This table holds calculated values of electron affinity, ionisation energy and minimum direct gap for 9 films with (100) faces. The calculations used HSEsol and were run in VASP 6.6.1. The crystal structures had been relaxed with PBEsol before these calculations.

```
crystal,crystal structure,film,electron affinity (eV),ionisation energy (eV),minimum direct gap (eV)
TiSiO4(100),Cmmm,12.5 Å,6.04,8.8,2.7
SiO2(100),rutile,4.2 Å,3.73,10.3,6.6
TiO2(100),P4_2/mnm,13.8 Å,5.00,8.7,3.7
Bi2SeO2(100),I4/mmm,7.7 Å,3.32,5.4,2.3
SnO2(100),rutile,4.8 Å,6.03,9.3,3.4
LiCuBr2(100),Pmn2_1,4.0 Å,2.43,6.6,4.1
GaInP2(100),Pmn2_1,4.0 Å,3.50,6.2,2.7
Ti4SeO7(100),–,"12 Å, Se at the surface",4.96,7.2,2.5
GaInAs2(100),Pmn2_1,4.2 Å,3.45,5.7,2.2
```

No crystal in the table exceeds the electron affinity of TiSiO4(100), and none falls below that of LiCuBr2(100). As the electron affinity grows, the ionisation energy tends to grow with it, though not in every case.

Compare TiSiO4(100) and SiO2(100): the electron affinity is 6.04 eV for TiSiO4(100) and 3.73 eV for SiO2(100), while the ionisation energy is 8.8 eV and 10.3 eV. Against the tendency, the ionisation energy of TiSiO4(100) is lower. Among the 6 crystals that contain oxygen, the electron affinity averages 4.85 eV. Outside this group the average is 3.13 eV.